## Table of gap between filled and empty levels and maximum atomic spin moment: point defects in crystals that contain nitrogen

The table lists gap between filled and empty levels and maximum atomic spin moment for 9 point defects in crystals that contain nitrogen. All values were calculated with MS2 in VASP 6.6.1. Geometries were taken from PBE relaxations done before these calculations.

```
crystal    crystal structure                                      defect  gap between filled and empty levels (eV)  max. spin moment of an atom (μB)
Ge2SiN4                I-42d                  Sb-doped, cell of 28 atoms                                       0.0                              0.16
Ge2SnN4                   Pm  Ge vacancy (site 4 of 4), cell of 27 atoms                                       0.0                              0.62
AlGaIn2N4                 Pm                Ga vacancy, cell of 31 atoms                                       0.3                              0.46
Si5GeN8                  I-4  Si vacancy (site 2 of 2), cell of 27 atoms                                       0.5                              0.49
Al2GaBN4                Aem2            N interstitial, cell of 33 atoms                                       1.8                              0.50
Ge3N4                 P6_3/m                Ge vacancy, cell of 27 atoms                                       0.6                              0.62
Si3N4                  I-43d                   C-doped, cell of 28 atoms                                       1.5                              0.36
Si2GeN4                   Pm  Si vacancy (site 2 of 4), cell of 27 atoms                                       0.1                              0.72
Na3BN2                P2_1/c                  Hg-doped, cell of 24 atoms                                       0.7                              0.37
```

No clear link between maximum atomic spin moment and gap between filled and empty levels appears here.